### Overview of minimum direct gaps for crystals that contain arsenic

This page gives calculated minimum direct gaps for 14 crystals that contain arsenic. The calculations were done in Quantum ESPRESSO at the PBE+D2 level. All geometries were relaxed with PBE beforehand. The mean atomic mass is not a calculated result. It follows directly from the formula.

```
crystal                mean atomic mass (u)  minimum direct gap (eV)
Al4AsP3 (Amm2)                        34.47                     1.47
Al2AsP (P3m1)                         39.96                     1.83
BeSiAs2 (I-42d)                       46.74                     1.07
MgSiAs2 (I-42d)                       50.56                     1.26
Al3SbAsP (P3m1)                       51.43                     0.56
ZnSiAs2 (I-42d)                       60.83                     0.87
GaCuAsCl (I2_12_12_1)                 60.91                     0.32
Ga2AsP (R3m)                          61.34                     0.72
AlInAsP (P3m1)                        61.92                     0.61
Al4Sb3As (Amm2)                       68.52                     0.42
Al4Sb3As (P3m1)                       68.52                     0.24
CdSiAs2 (I-42d)                       72.58                     0.37
Al2Ga3Sb2As3 (I-4m2)                  73.14                     0.18
Zn2As3I (C2/c)                        80.40                     1.18
```

- In terms of minimum direct gap, Al2Ga3Sb2As3 sits at the low end with 0.18 eV and Al2AsP at the high end with 1.83 eV.
- On the whole, the mean atomic mass and the minimum direct gap move in opposite directions: a higher mean atomic mass tends to come with a smaller minimum direct gap.
- Zn2As3I and GaCuAsCl do not follow this. The mean atomic mass of Zn2As3I is higher (80.40 u versus 60.91 u), but its minimum direct gap of 1.18 eV is larger than the 0.32 eV of GaCuAsCl.